### Calculated density of states near the Fermi level and work function of films with (101) faces

For 10 films with (101) faces, the density of states near the Fermi level and work function were calculated with r2SCAN, using GPAW 26.7.0, and the results are collected in the table. Lattice and atomic positions were taken from an earlier relaxation carried out with PBEsol.

\begin{tabular}{lrrrr}
\hline
crystal & crystal structure & film & DOS within 0.2 eV of the Fermi level (states/eV per atom) & work function (eV) \\
\hline
YScSb(101) & – & 7 Å, Y at the surface & 1.452 & 3.1 \\
LuScSb(101) & – & 7 Å, Lu at the surface & 1.355 & 3.3 \\
Zr2Ir(101) & I4/mcm & 10.6 Å & 1.067 & 3.8 \\
Ta2Si(101) & I4/mcm & 9.7 Å & 0.752 & 4.0 \\
Al4CuPt(101) & P4/mmm & 13.4 Å & 0.377 & 4.3 \\
PtGe4(101) & P4/nbm & 7.6 Å & 0.272 & 4.5 \\
SrNi2Ge2(101) & I4/mmm & 11.5 Å & 0.623 & 4.5 \\
AlCu(101) & P4/mmm & 10.7 Å & 0.215 & 4.5 \\
TaP4(101) & P4/mmm & 5.4 Å & 0.377 & 4.7 \\
CuO(101) & P4\_2/mmc & 7.6 Å & 0.676 & 5.4 \\
\hline
\end{tabular}

Crystals with a larger work function tend to have a lower density of states near the Fermi level. CuO(101) and PtGe4(101) go against this tendency: CuO(101) has the larger work function (5.4 eV against 4.5 eV), yet its density of states near the Fermi level is higher, 0.676 states/eV per atom against 0.272 states/eV per atom.

A mean density of states near the Fermi level of 0.423 states/eV per atom is found for the 3 crystals that contain copper, compared with 0.843 states/eV per atom for all others. The highest density of states near the Fermi level in this set belongs to YScSb(101) (1.452 states/eV per atom) and the lowest to AlCu(101) (0.215 states/eV per atom).